The table lists the surface energy and mean nearest-neighbour distance of 11 films with (110) faces that contain copper. All values were calculated with PET-OMat-S in UPET.

| crystal | crystal structure | film | surface energy (J/m²) | mean nearest-neighbour distance (Å) |
|---|---|---|---|---|
| NiCu(110) | P4/mmm | 7.0 Å | 2.02 | 2.458 |
| Cu(110) | fcc | 3.9 Å | 1.73 | 2.454 |
| ZnCu4(110) | I4/m | 12.3 Å | 1.69 | 2.516 |
| NiCu2(110) | Immm | 10.2 Å | 1.63 | 2.486 |
| Al2CuIr(110) | Cmme | 8.7 Å | 1.53 | 2.524 |
| MgFeCuMo(110) | P4mm | 3.7 Å | 1.43 | 2.506 |
| Al5Ni3Cu2(110) | P4/mmm | 4.1 Å | 1.35 | 2.476 |
| NiCuSi(110) | half-Heusler | 3.8 Å | 1.33 | 2.301 |
| Al4CuAu(110) | Cmme | 6.6 Å | 0.84 | 2.542 |
| Al3InCu2(110) | Fmm2 | 8.7 Å | 0.83 | 2.544 |
| GaCuSe2(110) | I-42d | 3.9 Å | 0.27 | 2.361 |

Of all entries, the mean nearest-neighbour distance of Al3InCu2(110) is largest (2.544 Å). That of NiCuSi(110) is smallest (2.301 Å). In this table, no clear relation is seen between surface energy and mean nearest-neighbour distance.